Films that contain lead: band gap, ionisation energy and electron affinity

We look at 17 films that contain lead. Their band gap, ionisation energy and electron affinity were calculated with HSE06. The code was VASP. The structures used here come from an earlier relaxation with PBEsol.

| crystal | crystal structure | film | band gap (eV) | ionisation energy (eV) | electron affinity (eV) |
|---|---|---|---|---|---|
| Pb6SeS5(10-10) | P-3m1 | 10.9 Å | 1.280 | 5.1 | 3.85 |
| Ca6Pb4S5F10(11-20) | – | 10 Å, Pb at the surface | 3.138 | 5.5 | 2.33 |
| Sn2PbS3(11-20) | P-3m1 | 8.2 Å | 1.437 | 4.7 | 3.29 |
| SnPbTeS(11-20) | R3m | 8.6 Å | 1.298 | 4.8 | 3.47 |
| Pb2TeSe(11-20) | R-3m | 8.9 Å | 1.420 | 5.0 | 3.60 |
| PbTe(001) | – | 10 Å, Pb at the surface | 1.224 | 4.7 | 3.52 |
| SrPbTe2(110) | – | 9 Å, Pb at the surface | 1.216 | 5.4 | 4.15 |
| Pb3TeSe2(010) | P2_1/m | 8.8 Å | 1.454 | 5.1 | 3.63 |
| GePbSeS(100) | Pmn2_1 | 10.2 Å | 0.875 | 4.6 | 3.75 |
| Pb3Se2S(100) | Immm | 8.5 Å | 1.670 | 5.0 | 3.29 |
| Pb4TeSe2S(110) | P4mm | 9.2 Å | 0.991 | 4.6 | 3.61 |
| Pb2TeS(11-20) | R-3m | 4.4 Å | 2.103 | 5.2 | 3.09 |
| SnPbTe2(11-20) | R-3m | 4.5 Å | 1.333 | 4.8 | 3.48 |
| PbS(11-20) | NiAs type | 12.2 Å | 1.165 | 4.6 | 3.48 |
| SnPb2Te2Se(10-10) | P-3m1 | 7.7 Å | 0.998 | 5.1 | 4.09 |
| Pb3TeSeS(100) | I4mm | 8.7 Å | 1.228 | 5.0 | 3.73 |
| CsPbI3(010) | Pnma | 9.5 Å | 3.499 | 6.2 | 2.70 |

- The band gap ranges from 0.875 eV for GePbSeS(100) to 3.499 eV for CsPbI3(010).
- Crystals with a larger electron affinity mostly have a smaller band gap.
- Compare Pb3TeSe2(010) with PbS(11-20). Pb3TeSe2(010) has the larger electron affinity: 3.63 eV against 3.48 eV. Its band gap is larger, though: 1.454 eV against 1.165 eV.
- The same happens with Pb6SeS5(10-10) and Pb4TeSe2S(110). Here Pb6SeS5(10-10) has a larger electron affinity of 3.85 eV, while Pb4TeSe2S(110) has 3.61 eV. Still, the band gap of Pb6SeS5(10-10) is larger: 1.280 eV, compared with 0.991 eV for Pb4TeSe2S(110).